### Calculated maximum atomic spin moment, volume per atom and formation energy of crystals that contain gadolinium

The following 9 crystals that contain gadolinium were calculated with PBE+U in VASP, and the table gives their maximum atomic spin moment, volume per atom and formation energy. The column of mean atomic mass is included for reference and is determined by composition alone.

| crystal | structure | max. spin moment of an atom (μB) | volume per atom (Å³) | formation energy (eV/atom) | mean atomic mass (u) |
|---|---|---|---|---|---|
| GdMg3AsP2 | P6_3/mmc | 6.88 | 23.41 | -0.846 | 52 |
| Ba2GdWO6 | I4/mmm | 6.84 | 15.82 | -3.119 | 71 |
| Gd3Sc8Ru4 | Fm-3m | 6.99 | 21.55 | -0.295 | 82 |
| Gd2Ru2O7 | I4_1/amd | 6.83 | 12.44 | -2.583 | 57 |
| GdSClO4 | P2_1/c | 6.84 | 15.19 | -2.631 | 41 |
| RbGdMo2O8 | C2/c | 6.84 | 14.18 | -2.567 | 47 |
| Gd2Ga9Ru3 | Cmcm | 6.93 | 17.20 | -0.509 | 89 |
| Na3Gd3ZnSb4 | Cmc2_1 | 7.01 | 28.59 | -0.648 | 99 |
| Gd4CoPb8 | Pmm2 | 6.96 | 28.07 | -0.274 | 180 |

Of the crystals listed, Na3Gd3ZnSb4 has the largest maximum atomic spin moment, at 7.01 μB, and Gd2Ru2O7 the smallest, at 6.83 μB. In general, the volume per atom is larger where the maximum atomic spin moment is larger. The relation is a tendency, not a rule. The tendency does not hold for Gd3Sc8Ru4 compared with GdMg3AsP2. With a larger maximum atomic spin moment (6.99 μB, against 6.88 μB for GdMg3AsP2), Gd3Sc8Ru4 has a smaller volume per atom, 21.55 Å³ against 23.41 Å³. Averaged over the 4 crystals that contain oxygen, the maximum atomic spin moment is 6.84 μB, against 6.95 μB for the remaining crystals.